I ran r2SCAN calculations in GPAW 26.7.0 for 13 crystals that contain sulfur, and the table collects the resulting effective hole mass and volume per atom.

| crystal | structure | hole mass (mₑ) | volume per atom (Å³) |
|---|---|---|---|
| ZnGa2S4 | I-4 | 0.486 | 21.00 |
| LuVS4 | I4_1/amd | 1.134 | 23.13 |
| HgPb5Te3S3 | P3m1 | 0.776 | 38.09 |
| BaTiS3 | P3m1 | 0.956 | 23.87 |
| Li5PS4Cl2 | Amm2 | 1.469 | 18.68 |
| TaCu3S4 | P-43m | 0.815 | 20.91 |
| CaZn6CdS8 | P-42m | 0.558 | 21.41 |
| Cu2S | Pn-3m | 0.557 | 19.72 |
| ZnIn2S4 | P-42m | 0.490 | 23.96 |
| TiPbSO2 | P4/mmm | 0.146 | 15.41 |
| Tl2SnAs2S6 | P-3 | 1.859 | 25.86 |
| Zn2CdHgS4 | P3m1 | 0.540 | 22.48 |
| Li2S3 | Cmc2_1 | 1.343 | 19.12 |

At the top end of the volume per atom column sits HgPb5Te3S3 with 38.09 Å³. At the bottom end sits TiPbSO2 with 15.41 Å³. In this table there is no clear relation between the effective hole mass and the volume per atom.